## Results for crystals of space group C2: density, volume per atom and formation energy

Values of density, volume per atom and formation energy for 8 crystals of space group C2 are given below. They were calculated with MACE 0.3.16 at the MACE-MPA-0 level. The mean atomic mass is not a calculated result. It follows from the formula.

```
crystal,density (g/cm³),mean atomic mass (u),volume per atom (Å³),formation energy (eV/atom)
Ge3Sn3N8,6.035,49.0,13.48,0.1154
Cu5Sn,8.879,72.7,13.60,0.0185
SrAg4SnO4,6.285,70.2,18.54,-0.9851
BPS2O2,2.458,23.0,15.53,-1.1978
Si2GeCO8,2.974,22.4,12.51,-2.1187
BaCa3Pd2O6,5.222,47.2,15.01,-2.1415
HfSiGeSnO8,3.766,43.8,19.32,-2.4157
Zr6HfGeO16,6.294,43.9,11.59,-3.3153
```

Cu5Sn and BPS2O2 mark the two ends of the density range. The value is 8.879 g/cm³ for Cu5Sn and 2.458 g/cm³ for BPS2O2. Crystals with a higher mean atomic mass mostly have a higher density as well.

The tendency does not hold for Ge3Sn3N8 and Zr6HfGeO16. Here Ge3Sn3N8 has the higher mean atomic mass, 49.0 u against 43.9 u, but a lower density, 6.035 g/cm³ against 6.294 g/cm³. Density equals mean atomic mass over volume per atom. For Ge3Sn3N8 the mass is larger, but the volume per atom is also larger: 13.48 Å³ compared with 11.59 Å³ for Zr6HfGeO16. The volume wins, so Ge3Sn3N8 is less dense. Averaged over the 4 crystals that contain tin, the density is 6.241 g/cm³. Over the remaining crystals it is 4.237 g/cm³.